Overview of band gap and electron affinity in films that contain aluminium

For 12 films that contain aluminium, the band gap and electron affinity were calculated with PBEsol in the unnamed code. The results are given below.

```
crystal            crystal structure                    film  band gap (eV)  electron affinity (eV)
ScAlGaN3(11-20)                 P3m1                   8.1 Å          1.841                    2.75
AlIn2SbP2(100)                  Imm2                   8.4 Å          0.935                    4.03
AlInAsP(11-20)                   R3m                   4.1 Å          1.857                    3.72
Al2In2PN3(010)                    Cm                   8.8 Å          0.871                    4.49
Sc2Al3GaN6(10-10)                  –  9 Å, Sc at the surface          2.124                    1.73
AlGa2BAs4(11-20)                P3m1                   9.6 Å          0.835                    4.18
Al4Sb3As(11-20)                  R3m                  10.7 Å          0.460                    4.49
AlAuTe2(11-20)                  P3m1                   6.6 Å          0.467                    4.69
AlGa4SbAs4(010)                   Cm                   8.1 Å          0.863                    4.08
Al2TeC(11-20)                    R3m                  12.7 Å          0.390                    4.12
GaAlN2(100)                    P-4m2                   4.7 Å          1.371                    4.02
YAlInN3(11-20)                  P3m1                   9.7 Å          0.520                    3.28
```

The band gap ranges from 0.390 eV for Al2TeC(11-20) to 2.124 eV for Sc2Al3GaN6(10-10). Ranked by electron affinity, the crystals largely fall in the reverse order in band gap, but the match is not exact. AlIn2SbP2(100) is an exception to this: its electron affinity is larger than that of YAlInN3(11-20) (4.03 eV against 3.28 eV), yet its band gap is larger (0.935 eV against 0.520 eV). A mean band gap of 1.407 eV is found for the 5 crystals that contain gallium. The other crystals average 0.786 eV.